Computed band gaps for a set of crystals that contain indium

Listed below are 11 crystals that contain indium together with their band gaps, as calculated with LDA in VASP. The crystal structures had been relaxed beforehand with PBEsol. Only the mean atomic mass is not a calculated quantity here. It is determined by the chemical formula.

| crystal | structure | band gap (eV) | mean atomic mass (u) |
|---|---|---|---|
| InOF | R-3m | 1.38 | 49.9 |
| AlInP2 | R3m | 1.26 | 50.9 |
| GaInN2 | P3m1 | 0.34 | 53.1 |
| Al2In3P5 | Imm2 | 1.34 | 55.3 |
| YInN2 | I4_1/amd | 1.31 | 57.9 |
| Mn6In2CN | P4/mmm | 0.00 | 58.5 |
| GaInS2 | I222 | 0.00 | 62.2 |
| InCuSe2 | C2/m | 0.00 | 84.1 |
| ScIn3 | Cu3Au type | 0.00 | 97.4 |
| Al2In3Sb5 | Imm2 | 0.25 | 100.7 |
| GaIn3Sb3As | Pmm2 | 0.00 | 106.8 |

There is a general tendency for the band gap to be smaller where the mean atomic mass is higher. The tendency breaks down for Al2In3Sb5 and Mn6In2CN: Al2In3Sb5 has the higher mean atomic mass of the two (100.7 u against 58.5 u), yet its band gap (0.25 eV) is larger than that of Mn6In2CN (0.00 eV).